## On the minimum direct gap, surface energy and ionisation energy of films that contain zinc

Calculations with PW91 in SIESTA 5.4.2 provide the minimum direct gap, surface energy and ionisation energy of 6 films that contain zinc, which are set out in the table below.

| crystal | crystal structure | film | minimum direct gap (eV) | surface energy (J/m²) | ionisation energy (eV) |
|---|---|---|---|---|---|
| ZnO(10-10) | wurtzite | 5.7 Å | 1.54 | 1.002 | 6.1 |
| MgZnTe2(100) | Pmn2_1 | 8.9 Å | 2.44 | 0.271 | 5.6 |
| ZnCdTe2(11-20) | R3m | 9.0 Å | 1.62 | 0.227 | 5.4 |
| ZnS2(001) | Pa-3 | 9.0 Å | 1.85 | 0.323 | 5.2 |
| MgZnO2(11-20) | R-3m | 7.5 Å | 0.88 | 2.017 | 4.4 |
| Mg2ZnO3(001) | Immm | 4.5 Å | 0.37 | 2.385 | 3.6 |

- As a rough tendency, rather than a strict rule, the surface energy is lower for those crystals whose minimum direct gap is larger.
- MgZnTe2(100) runs against this tendency: its minimum direct gap of 2.44 eV is larger than that of ZnCdTe2(11-20) (1.62 eV), yet its surface energy, 0.271 J/m², is higher than the 0.227 J/m² found for ZnCdTe2(11-20).
- The largest minimum direct gap in the table is found for MgZnTe2(100), namely 2.44 eV, and the smallest for Mg2ZnO3(001), namely 0.37 eV.